This table gives maximum gap near the Fermi level and maximum atomic spin moment for 15 point defects in crystals that contain oxygen. They were computed in the unnamed plane-wave code at the HSEsol level. All calculations use crystal structures relaxed previously with PBE.

```
crystal,crystal structure,defect,max. gap near the Fermi level (eV),max. spin moment of an atom (μB)
ScAl2InO6,R3,"Al vacancy (site 2 of 2), cell of 39 atoms",3.614,0.5
Be2Al3GaO8,Pm,"Cd-doped, cell of 42 atoms",3.455,0.7
LuScTa2O8,C2,"Ta vacancy (site 1 of 2), cell of 23 atoms",2.852,1.1
MnO,R-3m,"O interstitial, +4.5% biaxial strain in the (0001) plane, cell of 33 atoms",2.342,4.2
AlGaGeO5,Pc,"Al vacancy (5-fold site), cell of 31 atoms",2.275,0.6
ScAgO2,P6_3/mmc,"Sc vacancy, cell of 31 atoms",2.262,0.4
TaNbO5,P2_1/m,"P-doped, cell of 28 atoms",1.753,0.4
MgZn4CdO6,Cm,"Zn vacancy (site 3 of 4), cell of 35 atoms",1.637,0.5
KNbO3,P4mm,"Nb vacancy, cell of 29 atoms",1.561,0.6
HfGeO4,Cmmm,"Hf vacancy, cell of 47 atoms",1.550,0.8
MgNiO2,C2/m,"Ni vacancy (site 2 of 2), cell of 23 atoms",1.544,1.7
Ce2SiSnO8,I-4m2,"Cu interstitial, cell of 37 atoms",1.451,0.5
In2O3,Pbca,"Zn-doped, cell of 40 atoms",1.406,0.3
NaLiCr2O4,P-1,"Pb-doped, cell of 32 atoms",1.205,2.5
SnSO,P2_13,"N-doped, cell of 48 atoms",0.490,0.7
```

The maximum atomic spin moment and the maximum gap near the Fermi level show no clear relation in this table. Splitting the table gives a mean maximum gap near the Fermi level of 3.115 eV for the 3 crystals that contain aluminium and 1.671 eV for all others.